# Crystals that contain zirconium: elastic constant C13, elastic constant C33 and mean nearest-neighbour distance

The elastic constant C13, elastic constant C33 and mean nearest-neighbour distance in this table were calculated for 9 crystals that contain zirconium with SevenNet-0. The calculations were run in SevenNet.

| crystal | C13 (GPa) | C33 (GPa) | mean nearest-neighbour distance (Å) |
|---|---|---|---|
| Ce2ZrS6 (P-3m1) | 70 | 89.87 | 2.7330 |
| ZrAlCuAg (P4mm) | 87 | 129.53 | 2.6692 |
| Zr2TiC (P6_3/mmc) | 76 | 129.81 | 2.4922 |
| ZrHf3Se8 (P-4m2) | 68 | 136.70 | 2.7302 |
| ZrIrP2 (P4/nmm) | 116 | 215.23 | 2.5649 |
| Zr2NbCN2 (P-3m1) | 225 | 384.25 | 2.2850 |
| ZrV2N3 (I4/mmm) | 194 | 450.53 | 2.0112 |
| ZrHfN2 (P4/mmm) | 167 | 476.21 | 2.2875 |
| ZrMoN2 (P-3m1) | 285 | 732.75 | 2.2184 |

Of all entries, ZrHf3Se8 has the lowest elastic constant C13 at 68 GPa, and ZrMoN2 the highest at 285 GPa. As a rule, though with some exceptions, the crystals with the larger mean nearest-neighbour distances have the lower elastic constants C13. Ce2ZrS6 goes against this trend. Its mean nearest-neighbour distance is larger than that of ZrHf3Se8, 2.7330 Å against 2.7302 Å. Yet its elastic constant C13 is higher, 70 GPa against 68 GPa. Averaged over the 4 crystals that contain nitrogen, the elastic constant C13 is 218 GPa, compared with 83 GPa for the rest.